For 8 single layers, the effective electron mass and mean nearest-neighbour distance were calculated with r2SCAN using the unnamed plane-wave code, and the results are collected in the table below.

```
crystal	electron mass (mₑ)	mean nearest-neighbour distance (Å)
Sb2Te2Se	0.113	2.9901
Bi6Te4Se4S	0.122	2.9758
As6Te4Se4S	0.129	2.5513
Sb6Te4Se4S	0.133	2.8998
GaIn5Te6	0.178	2.7478
ScBiSb2S6	0.288	2.5628
InGe2SbS5	0.293	2.6464
Zr3TiS8	0.550	2.4996
```

In terms of effective electron mass, Zr3TiS8 (0.550 mₑ) and Sb2Te2Se (0.113 mₑ) mark the two ends of the range. Crystals with a larger effective electron mass tend, on the whole, to have a smaller mean nearest-neighbour distance.

An exception is GaIn5Te6 compared with As6Te4Se4S: although the effective electron mass of GaIn5Te6 is larger (0.178 mₑ against 0.129 mₑ), its mean nearest-neighbour distance is larger (2.7478 Å against 2.5513 Å). The 5 crystals that contain tellurium have a mean effective electron mass of 0.135 mₑ, against 0.377 mₑ for the rest.